Electronic permittivity and Young's modulus for a set of crystals that contain silicon

Below are 7 crystals that contain silicon with their electronic permittivity and Young's modulus, all calculated with PBEsol using the unnamed plane-wave code.

```
crystal,structure,electronic relative permittivity,Young's modulus (GPa)
Ti2SiGeO8,I-4m2,5.9,239.08
Si3N4,P31c,4.3,328.44
SiGeSn2O8,I-4m2,4.3,212.26
Zn4Si3GeO12,R3,4.2,338.11
ZnSiO3,R-3,3.9,182.87
Lu2Si2O7,C2/m,3.3,173.35
TiSiO4,F-43m,2.6,72.47
```

As a tendency, the Young's modulus is higher where the electronic permittivity is higher. The tendency does not hold for Ti2SiGeO8 against Zn4Si3GeO12. With an electronic permittivity of 5.9 against 4.2, Ti2SiGeO8 still has a Young's modulus of 239.08 GPa, which is lower than the 338.11 GPa of Zn4Si3GeO12. The highest Young's modulus belongs to Zn4Si3GeO12, at 338.11 GPa, and the lowest Young's modulus to TiSiO4, at 72.47 GPa.